Calculated defect formation energy and density of states near the Fermi level of point defects in crystals that contain nitrogen

Here we present defect formation energy and density of states near the Fermi level for 19 point defects in crystals that contain nitrogen, all calculated with PBE in VASP 6.6.1.

| crystal | crystal structure | defect | defect formation energy (eV) | DOS within 0.4 eV of the Fermi level (states/eV per atom) |
|---|---|---|---|---|
| CrMoCN | Pmm2 | O interstitial, cell of 33 atoms | 3.459 | 0.5 |
| HfTiCN | R3m | C-on-N antisite, cell of 28 atoms | 1.655 | 0.3 |
| TiMoN2 | P-3m1 | Ti-on-Mo antisite, +0.5% biaxial strain in the (0001) plane, cell of 36 atoms | -1.825 | 0.4 |
| HfTi4C2N3 | Cm | N vacancy (site 1 of 3), cell of 29 atoms | 2.594 | 0.3 |
| ZrHfN2 | P-6m2 | N vacancy, cell of 35 atoms | 3.318 | 0.3 |
| TaN | NiAs type | Ta vacancy, cell of 35 atoms | -1.172 | 0.2 |
| NbN | WC type | H interstitial, −0.8% biaxial strain in the (0001) plane, cell of 37 atoms | 0.907 | 0.1 |
| NbMoCN | P3m1 | Nb-on-Mo antisite, cell of 36 atoms | -0.698 | 0.3 |
| HfNbCN | R3m | Hf vacancy, cell of 27 atoms | 3.941 | 0.3 |
| HfTi2N3 | I4/mmm | Hf-on-Ti antisite, cell of 30 atoms | 0.010 | 0.4 |
| TaW2N3 | P-6m2 | H interstitial, cell of 25 atoms | 1.695 | 0.5 |
| Zr6HfC2N5 | Cm | N vacancy (site 5 of 5), cell of 27 atoms | 3.099 | 0.3 |
| Hf2TiCN2 | I4/mmm | C-on-N antisite, cell of 30 atoms | 1.554 | 0.3 |
| Ta6C2N | P312 | Ta vacancy, cell of 26 atoms | 4.075 | 0.4 |
| In2CN | R-3m | C vacancy, cell of 27 atoms | -3.420 | 0.3 |
| Al3GaPN3 | P3m1 | Al-on-Ga antisite, cell of 32 atoms | -1.754 | 0.1 |
| GaInAsN | R3m | Ga-on-In antisite, cell of 28 atoms | 0.003 | 0.1 |
| HfNbN2 | Pmma | Nb vacancy, cell of 31 atoms | 1.548 | 0.4 |
| TaNbN2 | Pmma | N interstitial, cell of 33 atoms | 4.193 | 0.2 |

We find no clear connection between the defect formation energy and the density of states near the Fermi level in this set. We consider neutral defects only, and their energies assume atoms are exchanged with the pure elements.